# Crystals that contain zinc: minimum optical phonon frequency and elastic constant C44

SevenNet calculations with SevenNet-0 supplied the minimum optical phonon frequency and elastic constant C44 of the 18 crystals that contain zinc tabulated below.

```
crystal               min. optical phonon at Γ (cm⁻¹)  C44 (GPa)
Mg3ZnO4 (Pm-3m)                                   166       95.6
MgZnGa4O8 (F-43m)                                 116       92.8
MgZnNF (P-6m2)                                     65       47.5
Zn3AlGaO6 (R3m)                                    60       47.0
CaZnFe4O8 (R3m)                                   102       44.1
Zn4AlInO7 (P6_3/mmc)                               26       42.1
Mg3ZnSe4 (Pm-3m)                                   40       36.1
Mg2Zn3O5 (R3m)                                     60       35.6
Zn2Al2CdO6 (R3m)                                   48       35.4
Sc2Zn2CdO6 (R3m)                                   46       31.6
Zn2PBr (P-6m2)                                   −127       24.7
Zn4HgS5 (R3m)                                      32       21.8
MgZn2SeS2 (P3m1)                                   33       20.6
MgZnCu2O4 (P3m1)                                   49       20.4
ScZn2Ru (Heusler)                                 −34       17.8
Zn3Te2Se (P3m1)                                    24       14.9
MgZn5Cd2Te8 (P3m1)                                 14       11.0
ZnCuSi (P-62m)                                     49        3.5
```

A higher minimum optical phonon frequency goes, on the whole, with a higher elastic constant C44. Against the trend, ZnCuSi combines a higher minimum optical phonon frequency than Zn2PBr (49 cm⁻¹ versus −127 cm⁻¹) with a lower elastic constant C44 (3.5 GPa versus 24.7 GPa). Averaged over the 9 crystals that contain oxygen, the minimum optical phonon frequency is 75 cm⁻¹, against 11 cm⁻¹ for the rest. Negative entries in this table of phonon frequencies stand for imaginary frequencies, and an imaginary frequency means the structure is not stable as given.